The table below gives the ionisation energy and band gap of 20 films with (100) faces, calculated with PBE0@PBE in GPAW. Keep in mind that the structures were not relaxed with the same method: the relaxation was done with PBE.

```
crystal         crystal structure                    film  ionisation energy (eV)  band gap (eV)
Al3Ga2As5(100)                  –  8 Å, As at the surface                    5.96           2.44
Al2Ga3As5(100)               Imm2                   4.1 Å                    6.18           3.07
BeO(100)                 P4_2/mnm                   7.0 Å                    8.62           7.98
CdSn2O3(100)                 C2/m                  13.7 Å                    5.04           2.68
Sn3S2O4(100)                    –   7 Å, S at the surface                    7.09           1.77
Ga3As2P(100)                 Imm2                   4.0 Å                    6.15           3.15
NaBiSeS(100)               Pmn2_1                   8.4 Å                    5.43           1.94
AlGa3InP5(100)                  –  9 Å, In at the surface                    5.22           2.58
SiO2(100)                P4_2/mnm                  10.6 Å                   10.38           7.27
K2S3(100)                  Cmc2_1                  14.7 Å                    5.76           3.09
AlGaWO6(100)              P-42_1m                   6.9 Å                    9.41           4.63
In2SeS(100)                Pmn2_1                   8.2 Å                    6.74           2.83
Ge4Se5S3(100)                  C2                  15.3 Å                    6.76           2.99
SrZnPF(100)                P4/nmm                   6.1 Å                    4.73           2.21
YNbO4(100)                   P2_1                  15.6 Å                    8.37           5.43
SrCaH4(100)                Pmn2_1                   5.6 Å                    5.44           4.89
BaBrCl(100)                P4/nmm                   7.4 Å                    8.39           6.67
SiGeN2O(100)                 P2_1                  14.5 Å                    8.14           5.12
AlGa2P3(100)               Cmc2_1                  17.5 Å                    6.21           2.96
MgZnO2(100)                Pmn2_1                   8.3 Å                    7.62           4.60
```

On the whole, band gap and ionisation energy move in the same direction here. Crystals with a larger band gap mostly show a higher ionisation energy. A counterexample is SrCaH4(100), which has a larger band gap than Sn3S2O4(100) (4.89 eV against 1.77 eV) and still an ionisation energy that is lower (5.44 eV against 7.09 eV). Among the crystals that contain sulfur, of which there are 5, the band gap averages 2.52 eV. The rest of the table averages 4.38 eV. The largest band gap in the table belongs to BeO(100), at 7.98 eV, and the smallest to Sn3S2O4(100), at 1.77 eV.